## Minimum direct gaps of crystals of space group R-3m

We calculated the minimum direct gaps of 12 crystals of space group R-3m with mBJ, running the calculations in VASP. The table gathers the results. The structures used here were relaxed beforehand with PBE, another method. The mean atomic mass was not calculated in the usual sense. You can get it from the formula alone.

| crystal | mean atomic mass (u) | minimum direct gap (eV) |
|---|---|---|
| LiScF4 | 21.3 | 6.81 |
| KYO2 | 40.0 | 5.85 |
| NaInO2 | 42.5 | 3.86 |
| YAgF4 | 45.5 | 5.10 |
| KYS2 | 48.0 | 4.03 |
| CsKF2 | 52.5 | 8.04 |
| CsCuF2 | 58.6 | 1.47 |
| NaYSe2 | 67.5 | 3.45 |
| RbBiO2 | 81.6 | 2.63 |
| CsAuF2 | 92.0 | 1.78 |
| RbLuSe2 | 104.6 | 3.94 |
| Pb4Te3Se | 161.3 | 1.17 |

Sort the rows by minimum direct gap and the mean atomic mass mostly drops as you go, so a larger minimum direct gap usually means a lower mean atomic mass. RbLuSe2 and CsCuF2 run against this tendency. RbLuSe2 has the larger minimum direct gap of the two (3.94 eV and 1.47 eV), while its mean atomic mass is higher (104.6 u and 58.6 u).